UPET calculations at the PET-MAD-S 1.6 level supplied the formation energy, mean nearest-neighbour distance and density of the 15 crystals of space group P-6m2 collected here.

\begin{tabular}{lrrr}
\hline
crystal & formation energy (eV/atom) & mean nearest-neighbour distance (Å) & density (g/cm³) \\
\hline
BaZnGeSb2 & -0.38 & 2.879 & 5.23 \\
Al4P2S3 & -0.60 & 2.403 & 2.61 \\
Na6TeC & 0.09 & 2.697 & 2.30 \\
InAg3 & 0.04 & 2.906 & 9.63 \\
TaNb6P7 & -1.10 & 2.542 & 7.11 \\
La2VMoN4 & -0.96 & 2.245 & 8.00 \\
ZrHf3Nb4N8 & -1.65 & 2.227 & 10.36 \\
TaNb6N7 & -1.37 & 2.230 & 9.08 \\
NbVRuC & -0.40 & 2.234 & 8.48 \\
LiInPCl & -0.51 & 2.401 & 3.06 \\
Ta2VN3 & -1.34 & 2.165 & 12.43 \\
TaNb3N4 & -1.32 & 2.206 & 10.03 \\
Ta2Nb3C5 & -0.33 & 2.268 & 9.98 \\
Y4AsPSe3 & -1.66 & 2.824 & 4.64 \\
Ba3SeS2 & -2.40 & 3.223 & 4.50 \\
\hline
\end{tabular}

No other crystal in the table reaches the mean nearest-neighbour distance of Ba3SeS2, 3.223 Å, and none falls below that of Ta2VN3, 2.165 Å. Sorting the table by mean nearest-neighbour distance reveals a broad trend: crystals with a larger mean nearest-neighbour distance mostly have a lower density. InAg3 and LiInPCl do not fit the pattern. The mean nearest-neighbour distance of InAg3, 2.906 Å, is larger than that of LiInPCl, 2.401 Å, but its density is higher: 9.63 g/cm³ versus 3.06 g/cm³.